Each row is one of 7 point defects in crystals that contain selenium, and the columns give its maximum gap near the Fermi level and distance to the site's neighbours as calculated with r2SCAN using VASP.

```
crystal     crystal structure                      defect  max. gap near the Fermi level (eV)  mean distance to neighbours (Å)
Al2CdSe4                  I-4  Ga-doped, cell of 35 atoms                                 2.6                            2.420
MgZn2Se3                 P3m1  Cd-doped, cell of 24 atoms                                 2.0                            2.631
ZnCd3Se4                P-43m  Al-doped, cell of 32 atoms                                 1.2                            2.429
Ga2In2SeS3                  –               25% Ge, sheet                                 1.1                            2.506
ZrPtSe2S2                   –             12.5% Cl, sheet                                 0.8                            2.810
Cd2TeSe                   R3m                       25% P                                 0.7                            2.522
CuBiSeO                P4/nmm  Pt-doped, cell of 32 atoms                                 0.2                            2.835
```

- The distance to the site's neighbours ranges from 2.420 Å for Ga-doped Al2CdSe4 up to 2.835 Å for Pt-doped CuBiSeO.
- There is a clear tendency in the table. Crystals whose distance to the site's neighbours is larger usually have a maximum gap near the Fermi level that is smaller.
- Not every pair follows this. For Cd-doped MgZn2Se3 and Ga2In2SeS3 with 25% Ge the distance to the site's neighbours is 2.631 Å and 2.506 Å, and the maximum gap near the Fermi level is 2.0 eV and 1.1 eV, so Cd-doped MgZn2Se3 has the larger distance to the site's neighbours but the larger maximum gap near the Fermi level.
- For Ga-doped Al2CdSe4 the distance to the site's neighbours is 2.420 Å and the maximum gap near the Fermi level 2.6 eV. For Al-doped ZnCd3Se4 these are 2.429 Å and 1.2 eV: nearly the same distance to the site's neighbours, clearly different maximum gap near the Fermi level.
- Take the 3 crystals that contain cadmium. Their mean distance to the site's neighbours is 2.457 Å, against 2.696 Å for the others.